### Calculated minimum direct gap, ionisation energy and electron affinity for films with (11-20) faces

For 7 films with (11-20) faces, the minimum direct gap, ionisation energy and electron affinity were calculated with PBE+D3 using SIESTA, and the results are collected below. Before these calculations, all structures had been relaxed with PBE.

```
crystal          crystal structure   film  minimum direct gap (eV)  ionisation energy (eV)  electron affinity (eV)
NaLaSeO(11-20)                 R3m  8.0 Å                     2.56                    4.34                   1.781
Zn2TeS(11-20)                  R3m  6.2 Å                     2.20                    5.43                   3.231
Ga5As3P2(11-20)                R3m  4.0 Å                     1.99                    5.25                   3.462
Al2InN3(11-20)                P3m1  8.1 Å                     1.09                    5.06                   3.971
AlInP2(11-20)                  R3m  6.1 Å                     0.63                    5.32                   4.695
InGaZnO4(11-20)                R3m  6.7 Å                     1.63                    6.31                   4.743
AlGaO3(11-20)                  R3c  7.4 Å                     2.11                    7.01                   4.891
```

In general, where the ionisation energy is higher, the electron affinity is larger too, with some exceptions. Zn2TeS(11-20) does not fit this tendency. Its ionisation energy is higher than that of Al2InN3(11-20) (5.43 eV against 5.06 eV), yet its electron affinity is smaller (3.231 eV against 3.971 eV). Of all the crystals listed, AlGaO3(11-20) comes out with the highest ionisation energy (7.01 eV), while NaLaSeO(11-20) has the lowest (4.34 eV).